Crystals of space group Pm-3m: longitudinal speed of sound, shear modulus and Debye temperature

For 13 crystals of space group Pm-3m we tabulate the longitudinal speed of sound, shear modulus and Debye temperature. These are computed results, obtained with MACE-MPA-0 using MACE.

\begin{tabular}{lrrr}
\hline
crystal & longitudinal speed of sound (km/s) & shear modulus (GPa) & elastic Debye temperature (K) \\
\hline
ScAl3N4 & 10.3 & 150.5 & 956.44 \\
Sc3GaO & 6.6 & 64.2 & 494.56 \\
Sc3InN & 6.5 & 79.4 & 505.57 \\
ZnCo3N & 6.4 & 88.8 & 503.22 \\
HfCr3N4 & 6.4 & 86.1 & 502.71 \\
ZnCo3C & 6.3 & 91.7 & 512.28 \\
Mn3GaC & 6.3 & 91.2 & 525.05 \\
Ca3SnO & 5.7 & 44.4 & 401.95 \\
MnCd3O4 & 5.2 & 46.2 & 359.13 \\
Yb4S3O & 3.7 & 34.2 & 247.83 \\
Y4Bi3Sb & 3.6 & 31.7 & 218.48 \\
Ba4TeSe3 & 3.6 & 21.3 & 203.82 \\
SnPb3O & 3.0 & 17.3 & 151.94 \\
\hline
\end{tabular}

The Debye temperature and the longitudinal speed of sound tend to rise together: a higher Debye temperature mostly goes with a higher longitudinal speed of sound. One case running against this is Mn3GaC, whose Debye temperature (525.05 K) exceeds that of Sc3GaO (494.56 K) while its longitudinal speed of sound (6.3 km/s) is lower than that of Sc3GaO (6.6 km/s). The longitudinal speed of sound ranges from 3.0 km/s for SnPb3O up to 10.3 km/s for ScAl3N4.